# Crystals of three elements compared by effective electron masses

This memo covers 10 crystals of three elements. Their effective electron masses come from PBE calculations run in VASP and are given in the table that follows. Do not count the mean atomic mass among the computed results. It is fixed by the formula.

| crystal | structure | mean atomic mass (u) | electron mass (mₑ) |
|---|---|---|---|
| ScIn2N3 | P-3m1 | 52.77 | 0.142 |
| KNa3Te2 | P-4m2 | 60.54 | 0.236 |
| LuGaO3 | C2/m | 58.54 | 0.349 |
| Lu2Al3N5 | Immm | 50.09 | 0.356 |
| K2Ge2Se5 | P2_1/m | 68.70 | 0.364 |
| Sc3InN4 | C2/m | 38.21 | 0.485 |
| Sr2ZrO4 | Pbam | 47.21 | 0.722 |
| TaHO3 | R-3 | 45.99 | 0.723 |
| Zr3HfO8 | Pmmm | 48.35 | 0.861 |
| NbAlO4 | P2_1 | 30.65 | 3.109 |

Sorting by mean atomic mass and by effective electron mass gives broadly opposite orders, since crystals with a higher mean atomic mass tend to have a smaller effective electron mass. When K2Ge2Se5 and ScIn2N3 are compared, the tendency is reversed: K2Ge2Se5 has the higher mean atomic mass, 68.70 u against 52.77 u, yet its effective electron mass is larger, 0.364 mₑ against 0.142 mₑ. Of the crystals listed, NbAlO4 has the largest effective electron mass (3.109 mₑ) and ScIn2N3 has the smallest effective electron mass (0.142 mₑ). Group the rows into the 5 crystals that contain oxygen and the rest. The first group has a mean effective electron mass of 1.153 mₑ, the second a mean of 0.317 mₑ.